## A table of crystals of space group P3m1 with minimum optical phonon frequency and Young's modulus

So we have 19 crystals of space group P3m1. For each, the table shows the minimum optical phonon frequency and Young's modulus, calculated with PBEsol. The code was the unnamed code.

| crystal | min. optical phonon at Γ (cm⁻¹) | Young's modulus (GPa) |
|---|---|---|
| Al2GaSb2As | 42.15 | 82.2 |
| MgGeN2 | 154.79 | 182.0 |
| HfNbWC3 | 101.66 | 510.2 |
| AlGaIn4P6 | 36.13 | 91.1 |
| Cu2AgRu | 64.48 | 159.4 |
| Al2In4PN5 | 38.80 | 139.7 |
| Zr3HfAl2C2 | 63.25 | 240.9 |
| SiGe7 | 49.10 | 120.8 |
| Zn4TeSe3 | 36.35 | 69.5 |
| HfRuN | 137.17 | 183.2 |
| Zn3Te2Se | 27.45 | 65.4 |
| TiMo2SiC4 | 111.68 | 150.1 |
| Al6SbP5 | 41.41 | 103.0 |
| Zn5CdTe3Se3 | 21.11 | 54.8 |
| TiTaCN | 207.41 | 415.9 |
| Y3ScIn4B4N12 | 65.67 | 121.5 |
| Mg2Zn2TeS3 | 35.20 | 53.5 |
| InSbAsN | 68.48 | 56.0 |
| TiNb4CN4 | 96.17 | 467.6 |

Put the Young's modulus next to the minimum optical phonon frequency. Mostly, when one goes up, so does the other. The trend isn't perfect. Compare Al2In4PN5 with InSbAsN. Young's modulus: 139.7 GPa and 56.0 GPa. Minimum optical phonon frequency: 38.80 cm⁻¹ and 68.48 cm⁻¹. So Al2In4PN5 has the higher Young's modulus, but its minimum optical phonon frequency is lower.

One more case is Zr3HfAl2C2 against TiMo2SiC4. The Young's modulus goes 240.9 GPa for Zr3HfAl2C2 and 150.1 GPa for TiMo2SiC4. The minimum optical phonon frequency goes 63.25 cm⁻¹ for Zr3HfAl2C2 and 111.68 cm⁻¹ for TiMo2SiC4. So Zr3HfAl2C2 has the higher Young's modulus, but its minimum optical phonon frequency is lower. The Young's modulus runs from 53.5 GPa for Mg2Zn2TeS3 up to 510.2 GPa for HfNbWC3.